**Calculated values of volume per atom and density for a set of crystals that contain tungsten**

The table below lists the volume per atom and density of 12 crystals that contain tungsten, all calculated with r2SCAN in GPAW.

<table>
<tr><th>crystal</th><th>structure</th><th>volume per atom (Å³)</th><th>density (g/cm³)</th></tr>
<tr><td>W3Mo5</td><td>P2/m</td><td>15.79</td><td>13.6</td></tr>
<tr><td>WMoC</td><td>Pnc2</td><td>12.41</td><td>13.0</td></tr>
<tr><td>TiTaWC3</td><td>I4mm</td><td>10.56</td><td>11.8</td></tr>
<tr><td>VWC</td><td>P3m1</td><td>11.65</td><td>11.7</td></tr>
<tr><td>WSiGe</td><td>Amm2</td><td>14.27</td><td>11.0</td></tr>
<tr><td>TiWC2</td><td>Pmm2</td><td>10.62</td><td>10.0</td></tr>
<tr><td>Nb3Al2W3C4</td><td>P3m1</td><td>12.91</td><td>10.0</td></tr>
<tr><td>HfVW2Si4</td><td>Pmm2</td><td>15.18</td><td>9.7</td></tr>
<tr><td>WMoSi3Ge</td><td>Amm2</td><td>13.85</td><td>8.7</td></tr>
<tr><td>TaWMo2Si8</td><td>Pmmm</td><td>13.71</td><td>7.9</td></tr>
<tr><td>WO3</td><td>P4/nmm</td><td>13.96</td><td>6.9</td></tr>
<tr><td>WMoO6</td><td>P4mm</td><td>14.04</td><td>5.6</td></tr>
</table>

If you sort by volume per atom, W3Mo5 comes out on top with 15.79 Å³, while TiTaWC3 sits at the bottom with 10.56 Å³. If you compare volume per atom with density row by row, no consistent trend shows up. The density of a crystal equals its mean atomic mass divided by its volume per atom, where u/Å³ times 1.6605 yields g/cm³. Grouping the rows helps here: the crystals that contain carbon, 5 in all, have a mean volume per atom of 11.63 Å³, and the others have a mean of 14.40 Å³.